The table holds calculated mean nearest-neighbour distance and formation energy. It covers 15 crystals that contain selenium. The calculations used SG4 in VASP.

```
crystal       structure  mean nearest-neighbour distance (Å)  formation energy (eV/atom)
AlInSe2            C2/c                                 2.59                     -0.6055
AlAgSeS      I2_12_12_1                                 2.36                     -0.5990
AlAgSe2           P-4m2                                 2.46                     -0.4926
Ga2TeSeS             Cc                                 2.38                     -0.4918
AlCuSe2          Pmn2_1                                 2.35                     -0.4815
InSe          rock salt                                 2.89                     -0.4245
In2SeS           P4/nmm                                 2.77                     -0.4034
In2SeS           P4/mmm                                 2.83                     -0.3980
Ga3CuP2Se2        P-4m2                                 2.36                     -0.3926
CdCu2GeSe4          I-4                                 2.42                     -0.2809
In3AgP2Se2        P-4m2                                 2.56                     -0.2434
InCu2BSe4           I-4                                 2.22                     -0.2209
In3CuSb2Se2       P-4m2                                 2.63                     -0.1485
In3AgSb2Se2       P-4m2                                 2.70                     -0.1442
BiSbSe3            C2/m                                 2.69                     -0.0040
```

The formation energy ranges from -0.6055 eV/atom for AlInSe2 to -0.0040 eV/atom for BiSbSe3. Sorting by formation energy gives no clear order in the mean nearest-neighbour distance.